### Calculated density of states near the Fermi level and maximum atomic spin moment of films with (11-20) faces

Below are 10 films with (11-20) faces with their density of states near the Fermi level and maximum atomic spin moment. We computed them with PBE, using SIESTA.

```
crystal	crystal structure	film	DOS within 0.2 eV of the Fermi level (states/eV per atom)	max. spin moment of an atom (μB)
MnCu(11-20)	R-3m	9.0 Å	0.8	4.152
NaFeO2(11-20)	R-3m	7.6 Å	0.3	3.966
CrNiTeSe(11-20)	–	8 Å, Se at the surface	0.7	3.331
CrNiTe2(11-20)	–	8 Å, Te at the surface	0.8	3.299
FeNi2Pt(11-20)	P-6m2	7.9 Å	1.1	3.144
FeCo(11-20)	R-3m	6.4 Å	1.3	3.080
TaFeN2(11-20)	P-6m2	5.9 Å	0.7	2.145
CoRh(11-20)	R-3m	7.9 Å	1.4	2.028
Co2Ir(11-20)	CdI2 type	5.3 Å	1.3	1.948
NiPt(11-20)	R-3m	5.4 Å	1.9	0.939
```

In most cases, the crystal with the larger maximum atomic spin moment has the lower density of states near the Fermi level. Compare MnCu(11-20) and CrNiTeSe(11-20). MnCu(11-20) has a larger maximum atomic spin moment (4.152 μB, against 3.331 μB for CrNiTeSe(11-20)), but a higher density of states near the Fermi level (0.8 states/eV per atom, against 0.7 states/eV per atom). The maximum atomic spin moment is largest for MnCu(11-20), with 4.152 μB, and smallest for NiPt(11-20), with 0.939 μB.